**Overview of effective hole mass, density, mean nearest-neighbour distance and band gap in crystals that contain magnesium**

This table collects 9 crystals that contain magnesium. Their effective hole mass, density, mean nearest-neighbour distance and band gap were calculated with SIESTA at the PBE+D3(BJ) level.

| crystal | structure | hole mass (mₑ) | density (g/cm³) | mean nearest-neighbour distance (Å) | band gap (eV) |
|---|---|---|---|---|---|
| Rb2Mg2BiSb | P4mm | 0.44 | 4.48 | 3.206 | 0.813 |
| MgZn3O4 | Amm2 | 0.79 | 4.68 | 1.958 | 1.475 |
| MgZn3Te4 | Pmm2 | 0.24 | 5.00 | 2.685 | 1.524 |
| MgSiAs2 | Pna2_1 | 0.29 | 3.57 | 2.418 | 1.559 |
| Mg6Te3Se2S | Cm | 0.60 | 3.41 | 2.603 | 1.985 |
| MgGeO2 | P2_1/m | 1.05 | 3.91 | 1.969 | 2.023 |
| MgZn6CdS8 | P-42m | 0.42 | 3.91 | 2.370 | 2.233 |
| MgSe | wurtzite | 0.51 | 3.25 | 2.578 | 2.745 |
| Mg2GeH2O5 | Imm2 | 5.69 | 2.69 | 1.540 | 3.466 |

Of all entries, Mg2GeH2O5 has the lowest density and MgZn3Te4 the highest, at 2.69 g/cm³ and 5.00 g/cm³ respectively. As a rule of thumb for this set, the higher the density, the smaller the band gap, with some exceptions. One exception is MgZn3Te4. Its density is higher than that of Rb2Mg2BiSb (5.00 g/cm³ against 4.48 g/cm³), yet its band gap is larger (1.524 eV against 0.813 eV). MgZn6CdS8 and Mg6Te3Se2S form another exception. The density of MgZn6CdS8 is 3.91 g/cm³ and that of Mg6Te3Se2S is 3.41 g/cm³, so MgZn6CdS8 has the higher density of the two. Its band gap, however, is larger: 2.233 eV for MgZn6CdS8 against 1.985 eV for Mg6Te3Se2S. Grouping the rows helps here: the crystals that contain zinc, 3 in all, have a mean density of 4.53 g/cm³, and the others have a mean of 3.55 g/cm³.